**Comparing ionisation energy and minimum direct gap across films that contain magnesium**

In this section we compare 8 films that contain magnesium. With LDA in VASP 6.6.1, we calculate their ionisation energy and minimum direct gap, which the table lists. The crystal structures come from an earlier relaxation with r2SCAN.

| crystal | crystal structure | film | ionisation energy (eV) | minimum direct gap (eV) |
|---|---|---|---|---|
| MgGa2SiN4(100) | I-42m | 11.4 Å | 6.208 | 0.198 |
| MgZn2N2(11-20) | P-3m1 | 6.6 Å | 4.743 | 0.860 |
| MgSb2O6(100) | P4_2/mnm | 4.7 Å | 8.366 | 1.787 |
| MgZnTe2(11-20) | R3m | 6.6 Å | 5.651 | 1.959 |
| Mg2Zn2SeS3(11-20) | P3m1 | 9.9 Å | 6.033 | 2.304 |
| MgV2O6(010) | C2/m | 6.9 Å | 7.905 | 2.635 |
| MgZnO2(110) | P4/mmm | 17.0 Å | 4.856 | 2.729 |
| BaMgC2O6(11-20) | R-3m | 5.0 Å | 6.751 | 3.878 |

Sorting the crystals by minimum direct gap does not bring the ionisation energy into any clear order. If we split the table, the 4 crystals that contain oxygen reach a mean minimum direct gap of 2.757 eV, and the rest reach 1.330 eV.